I calculated the volume per atom, Young's modulus and bulk modulus of 9 crystals that contain selenium with PET-OMat-S, running UPET 0.3.1, and set out the values in the table below.

```
crystal            volume per atom (Å³)  Young's modulus (GPa)  bulk modulus (GPa)
Ag4TeSe3S2 (Cm)                  21.310                   45.7                  54
Sn2SeS (R-3m)                    26.364                   59.4                  51
Cd6TeSe3S2 (P2)                  26.248                   51.2                  48
Mg2Hg2TeSe3 (R3m)                30.553                   36.1                  40
Zn8TeSe7 (R3m)                   24.348                   68.5                  54
ScAlSeS2 (P2/m)                  22.442                   78.5                  54
KLiSe (P4/nmm)                   24.938                   37.3                  24
Ge2SeS (R-3m)                    21.404                   85.0                  58
Ta4Se3SN4 (I4mm)                 13.854                  193.3                 176
```

The bulk modulus ranges from 24 GPa for KLiSe to 176 GPa for Ta4Se3SN4. On the whole, crystals with a higher bulk modulus also have a higher Young's modulus, although the rule is not without exceptions. Consider Ag4TeSe3S2 and Sn2SeS. The bulk modulus is 54 GPa for Ag4TeSe3S2 and 51 GPa for Sn2SeS, so Ag4TeSe3S2 has the higher bulk modulus. Its Young's modulus, however, is lower: 45.7 GPa, as against 59.4 GPa.